What follows are the calculated formation energy, maximum atomic spin moment and volume per atom of 14 crystals that contain bismuth. The method was PBE+U, and the program was VASP. The mean atomic mass comes from the formula alone, not from the calculations.

```
crystal,structure,formation energy (eV/atom),mean atomic mass (u),max. spin moment of an atom (μB),volume per atom (Å³)
V3BiO4F6,I4/mmm,-2.583,39,1.90,10.3
Mn6CoBiO12,P1,-1.847,39,4.02,10.8
Mg2VBiO6,Cmcm,-2.540,40,0.00,13.9
Fe5BiO8,R-3m,-1.557,44,4.15,12.2
Cr2Co3BiO8,R-3m,-1.488,44,2.70,11.9
Cr4Bi2O11,C2/m,-1.872,47,2.46,11.9
Al2Ni2Bi2O9,Pbam,-2.005,49,1.26,12.7
Mn2Cr2Bi2O9,Pbam,-1.856,52,4.52,15.1
Cr3Bi2SbO9,C2/m,-1.975,56,2.91,12.3
Mn3FeBi4O12,R3,-1.764,62,4.23,12.9
CoBiO3,Pnma,-1.422,63,2.95,12.1
Ba2CoBiO6,I4/mmm,-2.119,64,2.91,14.6
CrPb4Bi3O13,R3m,-1.538,82,2.90,15.7
EuPd2Bi2,P4/nmm,-0.583,157,6.75,26.0
```

The volume per atom spans a range from 10.3 Å³ for V3BiO4F6 to 26.0 Å³ for EuPd2Bi2. In most cases, the crystals with the higher mean atomic mass also show the larger volume per atom. CoBiO3 and Mg2VBiO6 break the pattern. The mean atomic mass of CoBiO3, 63 u, is higher than the 40 u of Mg2VBiO6. Even so, its volume per atom is smaller: 12.1 Å³ against 13.9 Å³.